Computed maximum gap near the Fermi level, change in volume per atom and distance to the site's neighbours: point defects in crystals that contain selenium

VASP 6.6.1 calculations with r2SCAN give the maximum gap near the Fermi level, change in volume per atom and distance to the site's neighbours listed here for 9 point defects in crystals that contain selenium.

| crystal | crystal structure | defect | max. gap near the Fermi level (eV) | change in volume (%) | mean distance to neighbours (Å) |
|---|---|---|---|---|---|
| GaCuSe2 | I-42d | 25% Mg | 0.44 | 5.740 | 2.568 |
| BeSe | zinc blende | 6.25% I | 2.77 | 2.050 | 2.581 |
| Cu2ZnSnSe4 | I-42m | Pb-doped, cell of 40 atoms | 0.27 | 0.690 | 2.709 |
| Mg2SeS | P-4m2 | Sb-doped, cell of 32 atoms | 1.87 | 1.888 | 2.753 |
| CdPbSe2 | P6_3mc | Bi-doped, cell of 32 atoms | 1.15 | -0.465 | 2.774 |
| Mg2SnSe3 | Immm | Ga-doped, cell of 30 atoms | 0.76 | -2.151 | 2.851 |
| Cd6Te2Se3S | P3m1 | Br-doped, cell of 36 atoms | 0.37 | 0.790 | 2.938 |
| MnSbSe2I | C2/m | 25% Sn | 1.06 | -0.819 | 2.961 |
| Pb6Te5Se | P2/m | Sb-doped, cell of 24 atoms | 0.81 | -0.899 | 3.172 |

The largest change in volume per atom belongs to GaCuSe2 with 25% Mg (5.740 %), the smallest to Ga-doped Mg2SnSe3 (-2.151 %). Crystals with a larger distance to the site's neighbours mostly have a smaller change in volume per atom. Br-doped Cd6Te2Se3S does not fit this trend. Its distance to the site's neighbours is larger than that of Bi-doped CdPbSe2 (2.938 Å against 2.774 Å), yet its change in volume per atom is larger (0.790 % against -0.465 %). GaCuSe2 with 25% Mg and BeSe with 6.25% I have nearly the same distance to the site's neighbours, 2.568 Å and 2.581 Å, but their change in volume per atom differs clearly: 5.740 % against 2.050 %.